## Crystals of space group C2, calculated minimum optical phonon frequency, volume per atom, Young's modulus and maximum zone-centre phonon frequency without LO shift

In the table, 14 crystals of space group C2 are given with their minimum optical phonon frequency, volume per atom, Young's modulus and maximum zone-centre phonon frequency without LO shift, which were obtained from PET-OMat-S calculations in UPET.

| crystal | min. optical phonon at Γ (cm⁻¹) | volume per atom (Å³) | Young's modulus (GPa) | max. phonon at Γ, no LO shift (cm⁻¹) |
|---|---|---|---|---|
| Al2Cu2Te3S | 55.43 | 25.341 | 64.20 | 367.0 |
| CdHg5Te6 | 20.25 | 33.575 | 23.56 | 172.5 |
| Al8Ag2PtRu | 49.47 | 16.672 | 56.39 | 318.2 |
| Ta3SiGe5 | 85.63 | 16.167 | 238.87 | 343.1 |
| V2MnAuO7 | 82.45 | 13.666 | 86.06 | 829.7 |
| Sc3B5N8 | 107.84 | 10.233 | 143.00 | 1255.3 |
| Ge4Se5S3 | 27.43 | 28.378 | 29.17 | 364.0 |
| Ta2W2MoN5 | 142.46 | 10.574 | 444.00 | 567.1 |
| KMnP2S7 | 20.03 | 24.875 | 18.37 | 568.3 |
| Ge7SnPb6 | 36.18 | 32.910 | 54.67 | 192.9 |
| Si3Pb3N8 | 61.79 | 13.426 | 149.81 | 889.2 |
| Cu3Pd7 | 76.57 | 14.419 | 121.75 | 225.4 |
| Ta2NbSi3Ge3 | 99.27 | 15.576 | 269.78 | 359.8 |
| TaNb2CN2 | 219.28 | 11.240 | 486.80 | 621.4 |

When the crystals are compared by minimum optical phonon frequency, those with the higher values are mostly found to have a higher Young's modulus too. An exception is found for V2MnAuO7 and Si3Pb3N8: the minimum optical phonon frequency of V2MnAuO7 is higher (82.45 cm⁻¹ against 61.79 cm⁻¹), yet its Young's modulus is lower (86.06 GPa against 149.81 GPa). For TaNb2CN2, a Young's modulus of 486.80 GPa is calculated, which is the highest in the table. The lowest Young's modulus is that of KMnP2S7, 18.37 GPa.